# Young's modulus, density and transverse speed of sound across crystals that contain strontium

The numbers below are calculated, not measured. They give Young's modulus, density and transverse speed of sound for 18 crystals that contain strontium, from r2SCAN runs in VASP 6.6.1.

```
crystal                    Young's modulus (GPa)  density (g/cm³)  transverse speed of sound (km/s)
SrCaS2 (P4/mmm)                            93.82              3.1                              3.51
SrSiO3 (cubic perovskite)                 396.52              5.5                              5.44
SrCdO2 (P4/mmm)                           154.08              6.3                              3.09
Sr4H7F (P-43m)                             68.32              3.1                              2.99
SrCaO2 (P4/mmm)                           168.82              4.2                              4.03
Sr3SbN (Pm-3m)                             97.60              4.7                              2.96
SrAlGeH (P3m1)                            102.81              4.0                              3.29
K5SrCaP3 (I-4m2)                           35.96              2.1                              2.60
SrAgO2 (P4/mmm)                           137.54              6.4                              2.90
Sr2FeRuO6 (Fm-3m)                         237.31              5.8                              4.00
Sr3As2 (Fdd2)                              35.72              3.7                              1.92
BaSrPb4 (P2_1/m)                           42.93              8.0                              1.45
BaSrHf2O6 (P4/mmm)                        273.59              8.0                              3.72
Sr3SnO (Pm-3m)                             94.02              4.8                              2.87
SrCaTe2 (P4/mmm)                           59.26              4.5                              2.31
Sr6BiPN2 (Fm-3m)                           98.33              4.8                              2.94
SrMg3O4 (Pm-3m)                           228.38              3.9                              4.90
BaSrAgSbO6 (I-4)                          120.60              6.5                              2.64
```

There is a rough trend. A higher Young's modulus mostly comes with a higher transverse speed of sound. The trend breaks for SrAgO2 and SrCaS2. Their Young's moduli are 137.54 GPa and 93.82 GPa, their transverse speeds of sound 2.90 km/s and 3.51 km/s. So SrAgO2 has the higher Young's modulus but a lower transverse speed of sound. SrSiO3 has the highest Young's modulus, at 396.52 GPa. Sr3As2 has the lowest, at 35.72 GPa. I split the table. The 9 crystals that contain oxygen average 201.21 GPa in Young's modulus. The remaining ones average 70.53 GPa.